**On the maximum shift of a host atom, outward shift of the neighbours and defect formation energy of point defects in crystals that contain tin**

The 15 point defects in crystals that contain tin in the following table are characterised by their maximum shift of a host atom, outward shift of the neighbours and defect formation energy, each value being the result of a calculation with PET-MAD-S 1.6 in UPET 0.3.1.

```
crystal     crystal structure                                                                        defect  max. shift of a host atom (Å)  mean outward shift of neighbours (Å)  defect formation energy (eV)
Sn                    diamond                                                  Sn vacancy, cell of 31 atoms                            0.5                                 −0.53                           2.0
MgSnAs2                   R3m                                                  Mg vacancy, cell of 27 atoms                            0.4                                 −0.36                           3.6
SiGeSn2                 P-4m2                                                  Si vacancy, cell of 31 atoms                            0.4                                 −0.36                           1.5
GeSn2C                  P-4m2                                            C-on-Ge antisite, cell of 32 atoms                            0.3                                 −0.32                           1.6
Si8GeSn                   R3m                                    Si vacancy (site 8 of 8), cell of 29 atoms                            0.4                                 −0.25                           3.3
Si2Ge7Sn                  R3m                                           Ge-on-Sn antisite, cell of 40 atoms                            0.2                                 −0.13                          −0.3
CdSn3Se4                 R-3m                             Cd-on-Sn antisite (site 2 of 2), cell of 32 atoms                            0.1                                 −0.10                          −0.4
PbSnS2                   Pmmm                             Sn-on-Pb antisite (site 1 of 2), cell of 24 atoms                            0.0                                 −0.04                           0.6
LiPd2Sn               Heusler                                           Sn-on-Li antisite, cell of 32 atoms                            0.1                                  0.00                           1.6
Cu2ZnSnS4                 I-4                                            S-on-Sn antisite, cell of 32 atoms                            0.2                                  0.02                           3.2
Si2Ge5Sn                 P3m1                             Ge-on-Si antisite (site 1 of 2), cell of 32 atoms                            0.0                                  0.04                          −0.1
SnPb4TeSe4                R3m                                    Pb vacancy (site 1 of 4), cell of 29 atoms                            0.1                                  0.07                           1.1
Ti2SnCN2                 P3m1                                    N vacancy (next to 6 Ti), cell of 23 atoms                            0.1                                  0.08                           3.7
GeSn3                   P-4m2  Sn-on-Ge antisite, −1.6% biaxial strain in the (001) plane, cell of 32 atoms                            0.1                                  0.13                          −0.1
Si5GeSnPb                  Cm                             Sn-on-Si antisite (site 3 of 3), cell of 32 atoms                            0.2                                  0.18                           0.1
```

The outward shifts of the neighbours range from −0.53 Å for the Sn vacancy in Sn up to 0.18 Å for the Sn-on-Si antisite in Si5GeSnPb. A tendency can be seen between the two properties, in that a larger maximum shift of a host atom usually comes with a smaller outward shift of the neighbours.

Compare the Sn-on-Si antisite in Si5GeSnPb and the Sn-on-Pb antisite in PbSnS2. Although the maximum shift of a host atom of the Sn-on-Si antisite in Si5GeSnPb is larger (0.2 Å against 0.0 Å), its outward shift of the neighbours (0.18 Å) is larger than the −0.04 Å of the Sn-on-Pb antisite in PbSnS2. The 3 crystals that contain lead have a mean outward shift of the neighbours of 0.07 Å, whereas the others average −0.15 Å. All defects are taken to be neutral, with energies given for the exchange of atoms with the pure elements.